### Poisson's ratio, shear modulus, elastic constant C12 and density of crystals that contain sulfur: calculated values

Calculations with SevenNet-l3i5 in SevenNet 0.13.0 gave the Poisson's ratio, shear modulus, elastic constant C12 and density shown below for 9 crystals that contain sulfur.

| crystal | structure | Poisson's ratio | shear modulus (GPa) | C12 (GPa) | density (g/cm³) |
|---|---|---|---|---|---|
| MgZn3Se2S2 | R3m | 0.3413 | 21 | 46 | 4.1 |
| Cd4Te2SeS | P3m1 | 0.3552 | 12 | 33 | 5.3 |
| MgHg2SeS2 | P3m1 | 0.3531 | 15 | 36 | 5.8 |
| CdS | zinc blende | 0.3688 | 15 | 47 | 4.6 |
| Eu2TeS | P4/mmm | 0.2290 | 24 | 32 | 6.2 |
| Zn2SeS | P3m1 | 0.3256 | 25 | 50 | 4.6 |
| Rb4MoS4 | P-43m | 0.3285 | 3 | 6 | 3.0 |
| SnS | rock salt | 0.3320 | 22 | 26 | 5.0 |
| MgHgS2 | R3m | 0.3550 | 15 | 40 | 4.8 |

For these crystals, the density is not a useful indicator of the shear modulus. The extremes of density are 6.2 g/cm³ for Eu2TeS and 3.0 g/cm³ for Rb4MoS4.